### Results for point defects in crystals that contain sulfur: change in volume per atom and distance to the site's neighbours

The change in volume per atom and distance to the site's neighbours shown here for 13 point defects in crystals that contain sulfur come from MS2 calculations run in GPAW 26.7.0.

| crystal | crystal structure | defect | change in volume (%) | mean distance to neighbours (Å) |
|---|---|---|---|---|
| ZnS | P6_3mc | 25% In | 9.967 | 2.662 |
| In2SeS2 | C2 | 25% Br | 9.222 | 3.063 |
| Zn4SeS3 | Pm | 25% In | 8.738 | 2.643 |
| SnPb3S4 | P4/mmm | 25% Bi | 6.180 | 3.054 |
| LiNbS2 | P6_3/mmc | 25% Br | 5.345 | 2.802 |
| Cd4SeS3 | P3m1 | 25% In | 3.985 | 2.598 |
| Zn4CdSe2S3 | R3m | Br-doped, cell of 30 atoms | 2.667 | 2.684 |
| TaCu3S4 | P-43m | Cd-doped, cell of 32 atoms | 2.592 | 2.581 |
| Zn3Cd3SeS5 | P3m1 | Bi-doped, cell of 36 atoms | 1.937 | 2.771 |
| Co2CuS4 | spinel | 12.5% P | −0.145 | 2.265 |
| Cd4Te2SeS | Pmm2 | 25% Ag | −3.807 | 2.655 |
| SnS2 | Fd-3m | 25% Cu | −5.746 | 2.404 |
| NbSnS2 | P6_3/mmc | 25% O | −8.815 | 2.206 |

Where the change in volume per atom is larger, the distance to the site's neighbours tends to be larger too. Zn4SeS3 with 25% In and Bi-doped Zn3Cd3SeS5 go against this tendency. The change in volume per atom of Zn4SeS3 with 25% In is larger (8.738 % against 1.937 %), but its distance to the site's neighbours is smaller (2.643 Å against 2.771 Å). Similarly, the change in volume per atom of ZnS with 25% In (9.967 %) is larger than that of SnPb3S4 with 25% Bi (6.180 %), and yet the distance to the site's neighbours of ZnS with 25% In, 2.662 Å, is smaller than the 3.054 Å of SnPb3S4 with 25% Bi. A mean change in volume per atom of −2.794 % is found for the 3 crystals that contain tin, against 4.050 % for the others. Of all entries, ZnS with 25% In has the largest change in volume per atom, at 9.967 %, and NbSnS2 with 25% O the smallest, at −8.815 %.